Crystals with the cubic perovskite structure: density, band gap and mean nearest-neighbour distance

This table lists the density, band gap and mean nearest-neighbour distance of 7 crystals with the cubic perovskite structure, calculated with optPBE-vdW in VASP 6.6.1.

| crystal | density (g/cm³) | band gap (eV) | mean nearest-neighbour distance (Å) |
|---|---|---|---|
| SrSiO3 | 5.359 | 2.5 | 2.004 |
| BaZrO3 | 6.049 | 3.2 | 2.293 |
| LiTaO3 | 6.274 | 2.4 | 2.148 |
| BaSiO3 | 6.308 | 1.2 | 2.074 |
| KTaO3 | 6.788 | 2.1 | 2.183 |
| BaSnO3 | 6.894 | 0.4 | 2.265 |
| SiPbO3 | 8.887 | 1.3 | 2.033 |

A higher density goes, for most of the crystals, with a smaller band gap. One case that departs from this is BaZrO3, whose density of 6.049 g/cm³ exceeds the 5.359 g/cm³ of SrSiO3, while its band gap of 3.2 eV is larger than the 2.5 eV of SrSiO3. A similar density does not imply a similar band gap: KTaO3 (6.788 g/cm³, 2.1 eV) and BaSnO3 (6.894 g/cm³, 0.4 eV) are an example.